**Crystals that contain calcium: elastic constant C11, density and shear modulus**

For 6 crystals that contain calcium, the elastic constant C11, density and shear modulus were calculated with PBE in SIESTA and are given below.

```json
[
  {"crystal": "CaCdGeSe3 (P-6)", "C11 (GPa)": 61.07, "density (g/cm³)": 4.6, "shear modulus (GPa)": 10},
  {"crystal": "CaO (rock salt)", "C11 (GPa)": 213.86, "density (g/cm³)": 3.3, "shear modulus (GPa)": 78},
  {"crystal": "CaSc2CO2 (I4/mmm)", "C11 (GPa)": 156.72, "density (g/cm³)": 3.2, "shear modulus (GPa)": 45},
  {"crystal": "Ca4Li2ZnCd (R-3m)", "C11 (GPa)": 51.75, "density (g/cm³)": 2.7, "shear modulus (GPa)": 16},
  {"crystal": "BaCa3 (Fm-3m)", "C11 (GPa)": 21.68, "density (g/cm³)": 2.4, "shear modulus (GPa)": 9},
  {"crystal": "SrCa (CsCl type)", "C11 (GPa)": 19.94, "density (g/cm³)": 2.3, "shear modulus (GPa)": 8}
]
```

The density ranges from 2.3 g/cm³ for SrCa to 4.6 g/cm³ for CaCdGeSe3. Where the density is higher, the elastic constant C11 is usually higher too. CaCdGeSe3 and CaO do not follow this: CaCdGeSe3 has the higher density (4.6 g/cm³ against 3.3 g/cm³), but its elastic constant C11 is lower (61.07 GPa against 213.86 GPa).